Table of volume per atom and effective hole mass for a set of crystals of space group P-4m2

For this screening we calculated the volume per atom and effective hole mass of 9 crystals of space group P-4m2 using MS2 as implemented in VASP, and the results are collected in the table.

```
crystal  volume per atom (Å³)  hole mass (mₑ)
InBN2                    9.92            0.31
CdZnS2                  22.32            0.37
GaInP2                  22.75            0.22
AlInP2                  22.86            0.31
ZnCdSe2                 25.51            0.24
CdHgS2                  25.72            0.18
CdPbS2                  30.17            0.83
ZnCdTe2                 31.20            0.20
CdPbSe2                 33.81            0.68
```

The largest effective hole mass belongs to CdPbS2 and the smallest effective hole mass to CdHgS2, with 0.83 mₑ and 0.18 mₑ respectively. There is no clear link between the volume per atom and the effective hole mass in these results.